Calculated maximum shift of a host atom, gap between filled and empty levels and outward shift of the neighbours of selenium vacancies

Here we compare 14 selenium vacancies. For each, the table gives the maximum shift of a host atom, gap between filled and empty levels and outward shift of the neighbours. These were calculated with PBE+D3(BJ), using VASP 6.6.1.

<table>
<tr><th>crystal</th><th>crystal structure</th><th>defect</th><th>max. shift of a host atom (Å)</th><th>gap between filled and empty levels (eV)</th><th>mean outward shift of neighbours (Å)</th></tr>
<tr><td>SnSeS</td><td>P3m1</td><td>Se vacancy, +0.8% biaxial strain in the (0001) plane, cell of 26 atoms</td><td>0.220</td><td>0.00</td><td>0.2</td></tr>
<tr><td>SnSe2</td><td>P6_3mc</td><td>Se vacancy (site 1 of 2), −3% biaxial strain in the (0001) plane, cell of 23 atoms</td><td>0.551</td><td>0.00</td><td>0.0</td></tr>
<tr><td>Mo4TeSe7</td><td>P3m1</td><td>Se vacancy (site 3 of 7), cell of 35 atoms</td><td>0.062</td><td>0.13</td><td>0.0</td></tr>
<tr><td>HfSnSe4</td><td>P-3m1</td><td>Se vacancy (next to 3 Sn), cell of 23 atoms</td><td>0.604</td><td>0.18</td><td>0.0</td></tr>
<tr><td>HfSnSe2S2</td><td>P3m1</td><td>Se vacancy (next to 3 Sn), −3.6% biaxial strain in the (0001) plane, cell of 23 atoms</td><td>0.645</td><td>0.19</td><td>−0.1</td></tr>
<tr><td>W3MoSe7S</td><td>P3m1</td><td>Se vacancy (site 5 of 7), cell of 35 atoms</td><td>0.046</td><td>0.22</td><td>0.0</td></tr>
<tr><td>WMoTeSe3</td><td>P3m1</td><td>Se vacancy (site 1 of 3), cell of 23 atoms</td><td>0.096</td><td>0.28</td><td>−0.1</td></tr>
<tr><td>WMo3Se4S4</td><td>Pm</td><td>Se vacancy (site 4 of 4), cell of 23 atoms</td><td>0.067</td><td>0.32</td><td>−0.1</td></tr>
<tr><td>AlSbSe3</td><td>P3m1</td><td>Se vacancy (next to 3 Sb), cell of 34 atoms</td><td>0.190</td><td>0.37</td><td>−0.2</td></tr>
<tr><td>W3MoSe8</td><td>Pmm2</td><td>Se vacancy (site 3 of 4), cell of 23 atoms</td><td>0.098</td><td>0.55</td><td>−0.1</td></tr>
<tr><td>Sb2Se3</td><td>Pnma</td><td>Se vacancy (1-fold site), cell of 39 atoms</td><td>0.357</td><td>0.58</td><td>−0.4</td></tr>
<tr><td>W3MoSe4S4</td><td>Pmm2</td><td>Se vacancy (next to 1 Mo and 2 W), cell of 23 atoms</td><td>0.087</td><td>0.61</td><td>−0.1</td></tr>
<tr><td>Al2SeS</td><td>P-6m2</td><td>Se vacancy, cell of 31 atoms</td><td>0.267</td><td>0.82</td><td>−0.3</td></tr>
<tr><td>Sb4Se3SI4</td><td>Pm</td><td>Se vacancy (site 2 of 3), cell of 23 atoms</td><td>0.545</td><td>1.24</td><td>−0.2</td></tr>
</table>

For these crystals, the outward shift of the neighbours and the maximum shift of a host atom appear unrelated. The range of the maximum shift of a host atom runs from 0.046 Å for the Se vacancy in W3MoSe7S to 0.645 Å for the Se vacancy in HfSnSe2S2.